### Computed formation energy, density and volume per atom for crystals of four elements

The table below collects the formation energy, density and volume per atom for 7 crystals of four elements, computed with PW91 in SIESTA. Mean atomic mass is different: there is no calculation behind it, just the chemical formula.

| crystal | structure | formation energy (eV/atom) | mean atomic mass (u) | density (g/cm³) | volume per atom (Å³) |
|---|---|---|---|---|---|
| Sr3Zn6Sb2As4 | C2/m | -0.61 | 80 | 5.38 | 24.67 |
| AlGaBiSb | P3m1 | -0.07 | 107 | 5.54 | 32.02 |
| ScAlGa2O6 | R3 | -2.60 | 31 | 4.97 | 10.26 |
| Sc4AlInFe2 | Pmmm | -0.30 | 54 | 4.96 | 18.12 |
| Na4Au2TeC | Amm2 | -0.08 | 78 | 5.28 | 24.61 |
| MgHg4SeS4 | R3m | -0.56 | 103 | 6.38 | 26.92 |
| NaScNb2O6 | P4/mmm | -2.63 | 35 | 4.59 | 12.65 |

Here the ranking by volume per atom and the ranking by mean atomic mass agree completely, crystal for crystal. Split the table into the 3 crystals that contain scandium and the others, and the mean volume per atom is 13.68 Å³ for the first group and 27.05 Å³ for the second.